I ran PBE calculations in GPAW 26.7.0 for 9 crystals that contain oxygen. The table gives their maximum atomic spin moment and density.

```
crystal            max. spin moment of an atom (μB)  density (g/cm³)
MgMnO2 (R-3m)                                  4.34             4.40
Fe2O3 (I4/mmm)                                 3.90             3.56
HfFe2O4 (spinel)                               3.52             6.97
Ba2MnCrO6 (P-3m1)                              2.24             5.72
NaCoO2 (Pmmn)                                  1.60             4.43
Sc2CoRuO6 (C2/m)                               1.30             5.20
TiRuO4 (Cmmm)                                  0.99             5.46
Na2CuO2 (Immm)                                 0.51             3.47
CuO2 (Fd-3m)                                   0.33             4.45
```

The density of HfFe2O4 is the highest here, 6.97 g/cm³. The density of Na2CuO2 is the lowest, 3.47 g/cm³. Density and maximum atomic spin moment don't seem to be related here in any clear way.